### Volume per atom and density computed for crystals that contain silicon

The table lists the volume per atom and density of 8 crystals that contain silicon, calculated with PET-OMat-S in UPET 0.3.1.

| crystal | volume per atom (Å³) | density (g/cm³) |
|---|---|---|
| HfTaSi4 (Pmma) | 15.7 | 8.306 |
| NiPtSi4 (R-3m) | 14.9 | 6.778 |
| SiGe4Pb3 (P3m1) | 30.4 | 6.424 |
| TiNi2PtSi8 (Cmmm) | 14.8 | 5.455 |
| Ti2Si3Sn2C3 (P3m1) | 15.6 | 4.837 |
| Si3Ge4Sn (Amm2) | 23.8 | 4.306 |
| SiGeN2O (Cc) | 13.2 | 3.653 |
| Si11Ge (R3) | 20.6 | 2.558 |

The volume per atom ranges from 13.2 Å³ for SiGeN2O to 30.4 Å³ for SiGe4Pb3. The density does not follow the volume per atom in any clear way here. The relation used here is density = 1.6605 × mean atomic mass / volume per atom, with mass in u, volume in Å³ and density in g/cm³. The volume per atom hardly separates HfTaSi4 (15.7 Å³) from Ti2Si3Sn2C3 (15.6 Å³). Their densities, 8.306 g/cm³ and 4.837 g/cm³, are clearly apart.